**Calculated band gaps for crystals of space group R3**

Below are the band gaps for 13 crystals of space group R3, calculated with HSE06 as implemented in VASP 6.6.1. Before these calculations, all structures had been relaxed with PBE. The mean atomic mass column comes straight from the chemical formula rather than from the calculations.

```
crystal       band gap (eV)  mean atomic mass (u)
MgZnSn2O6               3.6                    42
MgZnSi2O6               6.3                    24
LiNb2AgO6               3.9                    40
LuAl2GaO6               5.4                    39
BaScAlB2O7              6.1                    29
TiCu2WO6                1.4                    45
GaBi3O6                 3.3                    79
Cu6Hg3As4S12            1.2                    67
Mg2HfSiO6               6.5                    35
TiAg2WO6                3.0                    54
AlIn3O6                 3.1                    47
MgZnGe2O6               4.5                    33
Sc3Al2GaN6              4.0                    29
```

As a rough rule in this table, the band gap is smaller for crystals whose mean atomic mass is higher, although not every pair follows it. The trend breaks for GaBi3O6 relative to TiCu2WO6, where a higher mean atomic mass (79 u rather than 45 u) comes with a band gap that is larger, namely 3.3 eV rather than 1.4 eV. Of all the entries, Mg2HfSiO6 shows the largest band gap (6.5 eV) and Cu6Hg3As4S12 the smallest (1.2 eV). The series MgZnSi2O6 6.3 eV, MgZnGe2O6 4.5 eV, MgZnSn2O6 3.6 eV changes only one element, moving down a group, and the band gap decreases each time.